Crystals of the NiAs type, with calculated density of states near the Fermi level, elastic constant C12 and elastic constant C44

Calculations with PBEsol in VASP 6.6.1 gave the density of states near the Fermi level, elastic constant C12 and elastic constant C44 of 17 crystals of the NiAs type, which are collected in the table.

```
crystal  DOS within 0.2 eV of the Fermi level (states/eV per atom)  C12 (GPa)  C44 (GPa)
CdSe                                                          0.06         60       7.05
AlI                                                           0.17          5      15.78
AlAs                                                          0.21         62      35.21
CdTe                                                          0.22         49       9.11
ZnCu                                                          0.30        111      51.45
PtSn                                                          0.37        136      64.51
RhSn                                                          0.37        144     101.54
AgPt                                                          0.39        155      34.68
TiO                                                           0.40        166     216.88
PtPb                                                          0.49         96      40.19
SiSn                                                          0.52         50      36.46
SiPb                                                          0.56         46      33.94
NiAs                                                          0.56        134      65.07
CoAs                                                          0.62        157     113.46
NiBi                                                          0.63         77      56.20
CoSb                                                          0.63        120     106.24
MnSe                                                          0.79         32      39.09
```

The elastic constant C12 ranges from 5 GPa for AlI to 166 GPa for TiO. In general, the elastic constant C12 is higher where the elastic constant C44 is higher.

An exception is found in NiBi and AgPt: the elastic constant C44 of NiBi is higher (56.20 GPa against 34.68 GPa), but its elastic constant C12 of 77 GPa is lower than the 155 GPa of AgPt. A nearly equal elastic constant C44 (35.21 GPa for AlAs, 34.68 GPa for AgPt) does not bring an equal elastic constant C12 here: the values are 62 GPa and 155 GPa.